Calculation of longitudinal speed of sound, Young's modulus, Poisson's ratio and minimum optical phonon frequency for crystals of space group Fm-3m

The longitudinal speed of sound, Young's modulus, Poisson's ratio and minimum optical phonon frequency of 11 crystals of space group Fm-3m were obtained from LDA calculations performed with VASP and are collected in the table.

```
crystal,longitudinal speed of sound (km/s),Young's modulus (GPa),Poisson's ratio,min. optical phonon at Γ (cm⁻¹)
BaSrTi2O6,7.9,310,0.24,-73
BaSrZr2O6,7.3,258,0.26,-158
SrTi2PbO6,7.2,289,0.26,-90
Ba2TiSnO6,6.9,275,0.25,129
SrZr2PbO6,6.6,235,0.28,-194
BaSrHf2O6,6.4,283,0.25,-140
LiHf2BiO6,6.0,226,0.30,-301
SrHf2PbO6,6.0,262,0.27,-182
Li3Ga,4.8,50,0.24,215
LiAg7,4.1,107,0.35,68
Tl2TeCl6,2.8,27,0.34,-45
```

A higher Young's modulus is, in most cases, accompanied by a higher longitudinal speed of sound. A departure from this tendency is seen for BaSrHf2O6 and BaSrZr2O6. Although the Young's modulus of BaSrHf2O6 (283 GPa) is higher than that of BaSrZr2O6 (258 GPa), its longitudinal speed of sound is lower, at 6.4 km/s against 7.3 km/s. Any negative frequency in the table is to be read as an imaginary frequency. It is taken to show that the structure, in this form, is not stable.